# Formation energy and density of states near the Fermi level for a set of crystals that contain lithium

For 10 crystals that contain lithium, formation energy and density of states near the Fermi level were computed at the PBEsol level using GPAW 26.7.0 and are summarized in the table. Unlike the other columns, the mean atomic mass follows from the chemical formula rather than from calculation.

```
crystal       structure  mean atomic mass (u)  formation energy (eV/atom)  DOS within 0.2 eV of the Fermi level (states/eV per atom)
LiTiPd2         Heusler                 66.91                     -0.5021                                                      0.842
Ba2Li2Cd3Sn3         Cm                 98.19                     -0.3968                                                      0.463
Li3Pd            I4/mmm                 31.81                     -0.2422                                                      0.293
Li2CdGe2Sn          R3m                 65.04                     -0.2006                                                      0.173
LiLaAg4Ge4         P4mm                 86.78                     -0.1899                                                      0.435
Ca4Li2CdAg         R-3m                 49.31                     -0.1667                                                      0.918
LiZn4Bi2P        P4/mmm                 89.67                      0.0685                                                      0.183
LiAuB2C2          P-3m1                 41.59                      0.0850                                                      0.268
RbLi4La          P6/mmm                 42.02                      0.2273                                                      0.870
Li7Mo             Fm-3m                 18.07                      0.4120                                                      0.484
```

The data give no consistent trend linking density of states near the Fermi level to mean atomic mass. Despite similar mean atomic mass (41.59 u for LiAuB2C2, 42.02 u for RbLi4La), the density of states near the Fermi level differs markedly: 0.268 states/eV per atom against 0.870 states/eV per atom.